Mean nearest-neighbour distance, surface energy and work function of films that contain molybdenum

Table 1 gives calculated values of mean nearest-neighbour distance, surface energy and work function for 12 films that contain molybdenum. The calculations used PBEsol and were run in the unnamed plane-wave code.

<table>
<tr><th>crystal</th><th>crystal structure</th><th>film</th><th>mean nearest-neighbour distance (Å)</th><th>surface energy (J/m²)</th><th>work function (eV)</th></tr>
<tr><td>GaMo4S8(001)</td><td>F-43m</td><td>9.7 Å</td><td>2.31</td><td>0.53</td><td>5.02</td></tr>
<tr><td>Ta4WMo5(110)</td><td>P4/mmm</td><td>6.8 Å</td><td>2.70</td><td>3.20</td><td>4.74</td></tr>
<tr><td>TaW3Mo(010)</td><td>Fmm2</td><td>4.5 Å</td><td>2.59</td><td>3.23</td><td>4.69</td></tr>
<tr><td>TaWMo2(110)</td><td>Heusler</td><td>9.0 Å</td><td>2.67</td><td>3.20</td><td>4.68</td></tr>
<tr><td>MoP(11-20)</td><td>WC type</td><td>11.2 Å</td><td>2.41</td><td>2.73</td><td>4.62</td></tr>
<tr><td>W3Mo(010)</td><td>Cmmm</td><td>4.5 Å</td><td>2.58</td><td>3.32</td><td>4.62</td></tr>
<tr><td>TaMoO4(100)</td><td>Cmmm</td><td>6.9 Å</td><td>1.95</td><td>1.10</td><td>4.51</td></tr>
<tr><td>Mo3P2C(10-10)</td><td>R32</td><td>7.8 Å</td><td>2.23</td><td>2.55</td><td>4.43</td></tr>
<tr><td>W2MoSi6(001)</td><td>C222</td><td>19.8 Å</td><td>2.51</td><td>2.25</td><td>4.34</td></tr>
<tr><td>NbMoN2(11-20)</td><td>P-6m2</td><td>5.8 Å</td><td>2.07</td><td>2.55</td><td>4.27</td></tr>
<tr><td>TiTa4Mo5(101)</td><td>P4/mmm</td><td>9.4 Å</td><td>2.62</td><td>3.31</td><td>4.00</td></tr>
<tr><td>Nb2Mo3(001)</td><td>C2/m</td><td>13.7 Å</td><td>2.65</td><td>3.17</td><td>3.83</td></tr>
</table>

GaMo4S8(001) shows the largest work function in the table, with 5.02 eV. Nb2Mo3(001) lies at the other end, with 3.83 eV. The table shows no clear relation between the work function and the mean nearest-neighbour distance.